Defect formation energy and maximum gap near the Fermi level across lithium interstitials in crystals that contain oxygen

This memo reports defect formation energy and maximum gap near the Fermi level for 14 lithium interstitials in crystals that contain oxygen. All values come from PBE calculations in VASP.

| crystal | crystal structure | defect | defect formation energy (eV) | max. gap near the Fermi level (eV) |
|---|---|---|---|---|
| Al2O3 | Pbcn | Li interstitial, cell of 41 atoms | 5.5 | 5.2 |
| SiO2 | C2/c | Li interstitial, cell of 25 atoms | 2.3 | 5.1 |
| HfO2 | P2_1/c | Li interstitial, cell of 25 atoms | 1.4 | 3.9 |
| BaSrHf2O6 | P4/mmm | Li interstitial, cell of 31 atoms | 2.5 | 3.6 |
| Zr2HfTiO8 | Pm | Li interstitial, cell of 25 atoms | 0.4 | 3.3 |
| Li2TaNbO6 | R3 | Li interstitial, cell of 41 atoms | -0.4 | 3.1 |
| ZrO2 | fluorite | Li interstitial, cell of 25 atoms | 1.8 | 3.0 |
| NaLiTaNbO6 | R3 | Li interstitial, cell of 41 atoms | -0.5 | 2.8 |
| HfTiO4 | P-42_1m | Li interstitial, cell of 25 atoms | -1.1 | 2.7 |
| ZnSb2O4 | P4_2/mbc | Li interstitial, cell of 29 atoms | 0.1 | 2.0 |
| MgCdSn2O6 | R3 | Li interstitial, cell of 41 atoms | -0.6 | 1.6 |
| SiGeSn2O8 | Cmm2 | Li interstitial, cell of 25 atoms | -0.5 | 1.4 |
| GeO2 | P4_2/mnm | Li interstitial, cell of 25 atoms | 0.1 | 1.3 |
| GeSnO4 | P2_1/c | Li interstitial, cell of 37 atoms | -1.2 | 0.9 |

In general, where the defect formation energy is higher, the maximum gap near the Fermi level is larger too. The trend fails for the Li interstitial in GeO2 against the Li interstitial in HfTiO4: the Li interstitial in GeO2 leads in defect formation energy (0.1 eV against -1.1 eV), but its maximum gap near the Fermi level is smaller (1.3 eV against 2.7 eV). Another exception involves the Li interstitial in ZrO2 and the Li interstitial in Zr2HfTiO8. The Li interstitial in ZrO2 shows the higher defect formation energy, 1.8 eV versus 0.4 eV, but its maximum gap near the Fermi level of 3.0 eV is smaller than the 3.3 eV of the Li interstitial in Zr2HfTiO8. Splitting the table, the 3 crystals that contain germanium give a mean maximum gap near the Fermi level of 1.2 eV, the remaining ones 3.3 eV. Each defect is neutral, and its energy counts atoms as exchanged with the pure elements.